# Volume per atom and formation energy for crystals of space group P-6

VASP calculations with PBE gave the volume per atom and formation energy of the 12 crystals of space group P-6 tabulated below.

```
crystal       volume per atom (Å³)  formation energy (eV/atom)
La2Co3Ni9P7                  12.86                      -0.725
Sm2Co12P7                    12.19                      -0.782
Tb2Ni12Si7                   12.86                      -0.681
Ti3Ni3Si2Ge                  13.49                      -0.757
Mn3Ni6Pd5As7                 14.07                      -0.248
Tb2Fe3Co9P7                  11.99                      -0.780
TaAlN2                       10.84                      -0.753
TiWN2                        10.65                      -0.990
Ca2CuS3                      27.65                      -1.081
Ho2Co12P7                    11.93                      -0.817
V2Ni12P7                     11.34                      -0.553
Tm2Ni12P7                    12.25                      -0.781
```

Of these crystals, Ca2CuS3 has the largest volume per atom, at 27.65 Å³, and TiWN2 the smallest volume per atom, at 10.65 Å³. Across these crystals, volume per atom and formation energy vary without a clear connection.